For 6 crystals of space group R-3m, the mean nearest-neighbour distance, density and density of states near the Fermi level were calculated with VASP 6.6.1 at the rSCAN level and are given in the table. The column of mean atomic mass is derived from the formula of each crystal rather than calculated.

```
crystal,mean nearest-neighbour distance (Å),density (g/cm³),mean atomic mass (u),DOS within 0.2 eV of the Fermi level (states/eV per atom)
Bi,3.0780,9.407,209,0.08
Hf2CN,2.2584,13.308,96,0.21
Al4AgPtRu2,2.5940,9.097,77,0.56
HfTiC2,2.2252,9.222,63,0.13
MoB3,1.8698,5.830,32,0.11
CrB3,1.8239,4.452,21,0.17
```

For most crystals in the table, a higher mean atomic mass corresponds to a larger mean nearest-neighbour distance. The trend is broken by Hf2CN and Al4AgPtRu2. With 96 u, Hf2CN has a higher mean atomic mass than Al4AgPtRu2 with 77 u, but the mean nearest-neighbour distance of Hf2CN (2.2584 Å) is smaller than that of Al4AgPtRu2 (2.5940 Å). With 3.0780 Å, Bi has the largest mean nearest-neighbour distance in the table, while CrB3 has the smallest, 1.8239 Å.